## Mean nearest-neighbour distance, density and band gap across crystals of space group I-4

For 13 crystals of space group I-4, the table gives the mean nearest-neighbour distance, density and band gap as calculated with PBE in GPAW. The mean atomic mass column is derived from the formula, not computed.

| crystal | mean atomic mass (u) | mean nearest-neighbour distance (Å) | density (g/cm³) | band gap (eV) |
|---|---|---|---|---|
| ZnSO4 | 26.91 | 1.575 | 2.81 | 4.50 |
| CrAgMoBiO8 | 49.40 | 1.854 | 6.09 | 1.39 |
| AgMo2BiO8 | 53.06 | 1.906 | 6.35 | 2.14 |
| Hf5SiN8 | 73.76 | 1.942 | 9.28 | 1.80 |
| SrZrTiPbO6 | 52.99 | 2.131 | 6.62 | 2.49 |
| Al2CdS4 | 42.09 | 2.318 | 3.00 | 2.70 |
| Ga2HgS4 | 66.90 | 2.366 | 4.64 | 1.57 |
| InGe2BiP4 | 74.12 | 2.474 | 5.05 | 0.00 |
| LiIn2AgS4 | 59.09 | 2.492 | 4.04 | 1.24 |
| Ga2HgSe4 | 93.70 | 2.499 | 5.71 | 0.94 |
| Al2CdTe4 | 96.68 | 2.687 | 4.78 | 1.65 |
| Ga2HgTe4 | 121.49 | 2.702 | 6.00 | 0.71 |
| AlInAg2Te4 | 108.49 | 2.721 | 5.46 | 0.53 |

AlInAg2Te4 tops the table in mean nearest-neighbour distance with 2.721 Å, while ZnSO4 is at the bottom with 1.575 Å. Crystals with a higher mean atomic mass mostly have a larger mean nearest-neighbour distance as well. Not all crystals follow this. AgMo2BiO8 has a higher mean atomic mass than Al2CdS4 (53.06 u against 42.09 u) but a smaller mean nearest-neighbour distance (1.906 Å against 2.318 Å).